# Crystals that contain lead compared by density and mean nearest-neighbour distance

For 8 crystals that contain lead the table gives density and mean nearest-neighbour distance. The numbers were calculated with MACE-MPA-0, run in MACE 0.3.16. The mean atomic mass column comes from the formula alone, not from the calculations.

```
crystal              mean atomic mass (u)  density (g/cm³)  mean nearest-neighbour distance (Å)
Li2Nb2PbO7 (I4/mmm)                    43              5.8                               2.0681
CaNb2PbO6 (Amm2)                       53              6.6                               2.1452
SrNbCrPbO6 (F-43m)                     54              6.8                               2.1813
ZrNb2Pb3O9 (P4mm)                      70              8.0                               2.1341
Ag2PbO2 (C2/c)                         91              8.0                               2.1585
Pb2SeS (Fd-3m)                        131              7.6                               3.0438
RhPb2 (I4/mcm)                        172             12.5                               2.9419
AgAuPb4 (I422)                        189             11.7                               3.0779
```

The largest mean nearest-neighbour distance belongs to AgAuPb4, at 3.0779 Å, and the smallest mean nearest-neighbour distance to Li2Nb2PbO7, at 2.0681 Å. On the whole, the crystals with a higher mean atomic mass are also the ones with a larger mean nearest-neighbour distance. Take ZrNb2Pb3O9 and CaNb2PbO6: the mean atomic mass is higher for ZrNb2Pb3O9 (70 u against 53 u), but the mean nearest-neighbour distance is smaller (2.1341 Å against 2.1452 Å).